Listed are 12 crystals of three elements with their volume per atom and density, as calculated with PBEsol+D3 in GPAW 26.7.0.

| crystal | structure | volume per atom (Å³) | density (g/cm³) |
|---|---|---|---|
| Ta2CN | P4/mmm | 10.6 | 15.26 |
| SrFeO3 | cubic perovskite | 10.8 | 5.89 |
| BaTaO3 | cubic perovskite | 13.4 | 9.06 |
| HfPbO3 | cubic perovskite | 13.9 | 10.36 |
| BaPbO3 | cubic perovskite | 15.5 | 8.42 |
| MgCdS2 | P4/mmm | 18.4 | 4.53 |
| Zn2SeS | P-4m2 | 20.2 | 4.98 |
| SnSeS | P3m1 | 23.1 | 5.50 |
| GaInAs2 | P-4m2 | 25.0 | 5.55 |
| BiTeBr | P3m1 | 32.9 | 7.02 |
| CsPbBr3 | cubic perovskite | 39.1 | 4.93 |
| CsSnI3 | cubic perovskite | 44.8 | 4.69 |

The highest density, 15.26 g/cm³, belongs to Ta2CN, the lowest, 4.53 g/cm³, to MgCdS2. Volume per atom and density tend to move in opposite directions, a larger volume per atom mostly going with a lower density.

The tendency does not hold for BiTeBr and MgCdS2: the volume per atom of BiTeBr is larger (32.9 Å³ against 18.4 Å³), while its density is higher (7.02 g/cm³ against 4.53 g/cm³). That BiTeBr is denser than MgCdS2 while having the larger volume per atom follows from its mean atomic mass, 139 u against 50 u. The comparison of HfPbO3 with SrFeO3 also runs counter to the tendency. The volume per atom of HfPbO3 is larger (13.9 Å³ against 10.8 Å³), while its density (10.36 g/cm³) is higher than that of SrFeO3 (5.89 g/cm³). The greater density of HfPbO3 compared with SrFeO3 comes from its heavier atoms, with a mean atomic mass of 87 u against 38 u, which outweighs its larger volume per atom. The volume per atom of Ta2CN (10.6 Å³) is close to that of SrFeO3 (10.8 Å³), while the density is 15.26 g/cm³ and 5.89 g/cm³ respectively.